### Values of elastic constant C44 and longitudinal speed of sound for crystals of space group P-6m2

In the following table, 9 crystals of space group P-6m2 are compared by their elastic constant C44 and longitudinal speed of sound, as calculated with LDA in GPAW. Unlike the other columns, the mean atomic mass is derived from the formula rather than from the calculations.

```
crystal     mean atomic mass (u)  C44 (GPa)  longitudinal speed of sound (km/s)
Ba2AgAuBi2                166.24         25                               3.036
BaAgAs                    106.71         27                               3.891
BaPdAs                    106.22         28                               3.955
BaLiAs                     73.06         20                               3.985
Y4As2S3                    66.85         31                               5.050
Y4AsPS3                    61.97         31                               5.256
NaNbSeS                    56.73         44                               5.375
Al3Rh                      45.96         14                               5.523
CaLiAs                     40.65         18                               5.229
```

In most cases, a crystal with a higher mean atomic mass than another has the lower longitudinal speed of sound of the two. The tendency does not hold for NaNbSeS and CaLiAs: NaNbSeS has the higher mean atomic mass of the two, 56.73 u against 40.65 u, but its longitudinal speed of sound, 5.375 km/s, is higher than that of CaLiAs, 5.229 km/s. For the 4 crystals that contain barium, the mean longitudinal speed of sound comes to 3.717 km/s, whereas the other crystals average 5.287 km/s.